Table 1 lists the shear modulus, elastic constant C11, elastic constant C12 and mean nearest-neighbour distance of 7 crystals that contain selenium. I calculated all values with HSE06+D3 in VASP.

| crystal | structure | shear modulus (GPa) | C11 (GPa) | C12 (GPa) | mean nearest-neighbour distance (Å) |
|---|---|---|---|---|---|
| SeCO | R3m | 3 | 6.76 | 2.6 | 1.340 |
| Ga2TeSe | P3m1 | 15 | 86.21 | 20.4 | 2.506 |
| Al2TeSe | P3m1 | 13 | 82.70 | 20.5 | 2.542 |
| ZrSe2 | CdI2 type | 19 | 113.24 | 21.8 | 2.683 |
| Zr2Se3S | P-3m1 | 19 | 118.19 | 22.6 | 2.630 |
| ScSiSe3 | P-31m | 15 | 101.11 | 22.9 | 2.363 |
| Zr2SeS3 | P-3m1 | 20 | 130.12 | 24.9 | 2.577 |

On the whole, the elastic constant C11 rises with the shear modulus: where the shear modulus is higher, the elastic constant C11 is mostly higher too. Of the crystals in the table, Zr2SeS3 has the highest shear modulus, 20 GPa, and SeCO has the lowest, 3 GPa.